The table holds 16 films with (10-10) faces with their work function and surface energy, all calculated with r2SCAN using VASP 6.6.1.

```
crystal,crystal structure,film,work function (eV),surface energy (J/m²)
Sr(10-10),hcp,10.8 Å,2.6,0.38
BaAu5(10-10),P6/mmm,12.0 Å,4.7,0.96
Zn2Ag(10-10),P6_3/mmc,8.8 Å,4.3,0.98
YMgAg(10-10),P-62m,6.5 Å,3.1,1.22
ScAgGe(10-10),P-62m,19.7 Å,3.8,1.42
Sc2Al(10-10),P6_3/mmc,8.4 Å,3.7,1.52
Co2PdSi6(10-10),P-3m1,6.5 Å,5.0,1.78
Ti3In3Ir2(10-10),P-62m,19.0 Å,4.2,1.86
NiRuSi(10-10),P-62m,11.5 Å,4.9,2.17
NbN(10-10),NiAs type,7.5 Å,4.1,2.24
AlAgO2(10-10),R-3m,5.8 Å,5.8,2.57
Cr2N(10-10),P-31m,4.1 Å,4.2,2.62
PdIr5(10-10),P-3m1,7.0 Å,5.2,2.77
HfCr2(10-10),P6_3/mmc,8.6 Å,3.7,2.79
HfTiN2(10-10),P-3m1,3.6 Å,3.5,2.81
Ta2AlC(10-10),P6_3/mmc,8.0 Å,4.3,3.08
```

I checked whether the surface energy tracks the work function, and in this set it does not in any clear way. Averaged over the 3 crystals that contain nitrogen, the surface energy is 2.56 J/m². For the rest it is 1.81 J/m².